# Densities of states near the Fermi level across crystals that contain tin

Computed with LDA (Quantum ESPRESSO 7.5): densities of states near the Fermi level for 7 crystals that contain tin. The crystal structures used here were relaxed with PBE+D3(BJ) first. Mean atomic masses are from the formulas, not from the runs. Some of these crystals exist only on paper, and calculations of this kind can't show which of them can be made.

| crystal | mean atomic mass (u) | DOS within 0.2 eV of the Fermi level (states/eV per atom) |
|---|---|---|
| VSnBC (R3m) | 48.12 | 0.570 |
| Sn2Se3S (P3m1) | 84.40 | 0.424 |
| MoSnTe2Se2 (P-6m2) | 104.63 | 0.313 |
| Al2SnPbO6 (P-3m1) | 47.59 | 0.106 |
| SnTeS (P-6m2) | 92.79 | 0.442 |
| HfSnTe4 (P-3m1) | 134.60 | 0.374 |
| ZnSnPbS4 (R3m) | 74.22 | 0.280 |

The mean atomic mass says little about the density of states near the Fermi level here.